**Band gaps of crystals of space group P-1**

For 15 crystals of space group P-1, the table reports the band gaps, computed at the LDA level in VASP. The crystal structures were relaxed beforehand with r2SCAN. Unlike the other columns, the mean atomic mass is obtained from the formula alone.

```
crystal        mean atomic mass (u)  band gap (eV)
LiGaMo2O8                      33.0            3.5
NbAlO4                         30.6            2.7
NbBiO4                         61.0            2.6
Rb4SiO4                        48.2            2.5
NbAsO4                         38.6            2.2
V2GaBiO8                       42.4            1.8
V2GaInO8                       34.5            1.8
RuP3                           48.5            0.9
Sc8Al2GaInN12                  31.9            0.6
AlCu                           45.3            0.0
TiTa8NbMo2                    148.4            0.0
TiWMoSnS8                      58.6            0.0
WSnTe2Se2                     119.3            0.0
Ba2LaRuO6                      61.1            0.0
Al2AgAu                        89.7            0.0
```

- As a tendency, the mean atomic mass is lower for crystals whose band gap is larger.
- NbBiO4 and Sc8Al2GaInN12 run against the tendency: with a band gap of 2.6 eV against 0.6 eV, NbBiO4 has the larger band gap, whereas its mean atomic mass, 61.0 u against 31.9 u, is higher.
- For the 8 crystals that contain oxygen, the band gap averages 2.1 eV. The other crystals average 0.2 eV.